Calculated electron affinity, minimum direct gap and surface energy of films that contain rubidium

This table contains calculated electron affinity, minimum direct gap and surface energy for 15 films that contain rubidium. Method: r2SCAN. Code: GPAW.

| crystal | crystal structure | film | electron affinity (eV) | minimum direct gap (eV) | surface energy (J/m²) |
|---|---|---|---|---|---|
| RbO(100) | Immm | 8.3 Å | 0.561 | 1.44 | 0.4 |
| Rb2PdC2(11-20) | P-3m1 | 10.7 Å | 0.948 | 1.45 | 0.3 |
| RbInTe2(101) | I4/mcm | 11.3 Å | 3.211 | 1.79 | 0.3 |
| Rb2CO3(10-11) | P6_3/mcm | 6.1 Å | 0.396 | 3.00 | 0.3 |
| RbBSe3(001) | P2_1/c | 8.9 Å | 2.846 | 2.00 | 0.3 |
| RbBr(110) | rock salt | 12.4 Å | 1.253 | 4.42 | 0.2 |
| RbBrO3(11-20) | R3m | 6.1 Å | 1.920 | 4.96 | 0.2 |
| RbF(001) | rock salt | 17.2 Å | 0.348 | 5.74 | 0.2 |
| Rb2S(111) | antifluorite | 13.6 Å | 0.768 | 2.39 | 0.2 |
| Rb2ICl(110) | P4/mmm | 14.6 Å | 1.173 | 4.34 | 0.1 |
| RbK2Cl3(010) | Immm | 9.5 Å | 0.799 | 5.63 | 0.1 |
| RbCl(001) | rock salt | 13.4 Å | 0.827 | 5.48 | 0.1 |
| RbAsF6(11-20) | R-3 | 11.4 Å | 3.386 | 6.50 | 0.1 |
| Rb2TeCl6(111) | Fm-3m | 18.3 Å | 3.466 | 2.89 | 0.1 |
| RbNaF2(110) | P4/mmm | 10.6 Å | 0.516 | 5.29 | 0.0 |

Rb2TeCl6(111) has the largest electron affinity in the table, 3.466 eV. The smallest is that of RbF(001), 0.348 eV. Within this set, the minimum direct gap gives no useful indication of the electron affinity.